Calculations with MACE-MPA-0+D3(BJ) in MACE 0.3.16 were made for 15 crystals of three elements, and the longitudinal speed of sound and mean nearest-neighbour distance obtained from them are listed below. The mean atomic mass was not a result of the calculations. It followed directly from the formula.

| crystal | structure | longitudinal speed of sound (km/s) | mean nearest-neighbour distance (Å) | mean atomic mass (u) |
|---|---|---|---|---|
| SrCa2Te3 | P-3m1 | 4.0 | 3.18 | 91.76 |
| HgZnTe2 | P6_3mc | 3.1 | 2.70 | 130.29 |
| Sb4Te3S3 | P2_1/m | 2.4 | 2.69 | 96.60 |
| Cd4HgSe5 | P6_3mc | 3.1 | 2.66 | 104.51 |
| YAlS3 | R32 | 6.3 | 2.47 | 42.41 |
| YScN2 | C2 | 8.7 | 2.29 | 40.47 |
| CaZrO3 | cubic perovskite | 8.1 | 2.24 | 35.86 |
| ScBi3O6 | R3 | 4.0 | 2.21 | 76.79 |
| Ba2Ta2O7 | Fd-3m | 5.8 | 2.14 | 68.05 |
| Lu3GaO6 | R3 | 5.3 | 2.08 | 69.06 |
| Hf5SiN8 | R-3m | 5.8 | 2.02 | 73.76 |
| ScTa3O9 | Pnma | 4.8 | 1.99 | 56.29 |
| ScAlO3 | Cm | 7.9 | 1.88 | 23.99 |
| MgSiO3 | R32 | 10.0 | 1.84 | 20.08 |
| Si3SnO8 | C2 | 3.9 | 1.66 | 27.58 |

In most cases, a crystal with a higher mean atomic mass than another had a lower longitudinal speed of sound. One exception was Hf5SiN8: its mean atomic mass was higher than that of Si3SnO8 (73.76 u against 27.58 u), yet its longitudinal speed of sound, 5.8 km/s, was higher than the 3.9 km/s of Si3SnO8. The mean longitudinal speed of sound was 3.2 km/s for the 3 crystals that contain tellurium and 6.1 km/s for the others.